**Computed mean nearest-neighbour distance and density of crystals that contain zirconium**

This file holds mean nearest-neighbour distance and density for 12 crystals that contain zirconium. The values come from rev-vdW-DF2 calculations run in Quantum ESPRESSO. Unlike the other values, the mean atomic mass does not come from the calculations. It is fixed by the formula.

```
crystal	mean nearest-neighbour distance (Å)	density (g/cm³)	mean atomic mass (u)
ZrZn2 (cubic Laves)	2.74	7.5	74
ZrPdSe4 (P2/m)	2.59	6.2	86
ZrHfTa2Se8 (P2/m)	2.62	7.5	105
ZrPtSnSe6 (R3)	2.58	6.5	98
ZrHfTe2Se2 (P2/m)	2.75	6.8	114
ZrH4 (C2/c)	1.85	0.3	19
ZrTi3Se8 (P-3m1)	2.58	5.4	72
Zr2Sn3Se5S5 (P3m1)	2.64	4.9	73
ZrMo3S8 (P-6m2)	2.45	4.7	53
ZrHf4S10 (C2/m)	2.55	5.6	75
ZrTeSe (P-6m2)	2.82	5.9	99
ZrSi4Ge4C (R3m)	2.27	4.3	51
```

The 7 crystals that contain selenium have a mean density of 6.2 g/cm³. The others have a mean of 4.5 g/cm³. Sorting by mean atomic mass roughly sorts by density too. Crystals with a higher mean atomic mass mostly have a higher density.

ZrTeSe is an exception. Its mean atomic mass is higher than that of ZrZn2 (99 u against 74 u). Yet its density is lower: 5.9 g/cm³ against 7.5 g/cm³. ZrTeSe has heavier atoms than ZrZn2, but a lower density. The atoms in ZrTeSe are spread over more space: 27.820 Å³ per atom, compared with 16.310 Å³. That accounts for the difference.